For 10 crystals that contain arsenic, the following table gives the volume per atom, density and formation energy as calculated with MACE-MPA-0+D3(BJ) in MACE. Unlike the other columns, the mean atomic mass needs no calculation: it comes straight from the formula.

```
crystal            volume per atom (Å³)  density (g/cm³)  formation energy (eV/atom)  mean atomic mass (u)
K2Hg2SbAs (P-6m2)                  31.1             6.02                       -0.34                   113
In2AsP (P-4m2)                     27.2             5.11                       -0.18                    84
Al3AsP2O12 (C2)                    13.3             2.84                       -2.61                    23
Al6Sb2As3P (Cm)                    23.9             3.82                       -0.32                    55
Al5Ga3As8 (P3m1)                   22.9             4.27                       -0.38                    59
Mg2CdAs2 (P-3m1)                   21.8             4.73                       -0.36                    62
Al2GaAsP2 (Imm2)                   21.0             3.43                       -0.48                    43
Ga8AsP7 (Cm)                       20.5             4.29                       -0.40                    53
AlInAs2 (P3m1)                     25.5             4.74                       -0.27                    73
BAs (zinc blende)                  13.6             5.24                       -0.05                    43
```

The density ranges from 2.84 g/cm³ for Al3AsP2O12 up to 6.02 g/cm³ for K2Hg2SbAs. On the whole, crystals with a higher formation energy also have a higher density, though not every pair follows this.

In2AsP goes against this: its formation energy is higher than that of K2Hg2SbAs (-0.18 eV/atom against -0.34 eV/atom), yet its density is lower (5.11 g/cm³ against 6.02 g/cm³). The 5 crystals that contain aluminium have a mean density of 3.82 g/cm³. The others average 5.08 g/cm³.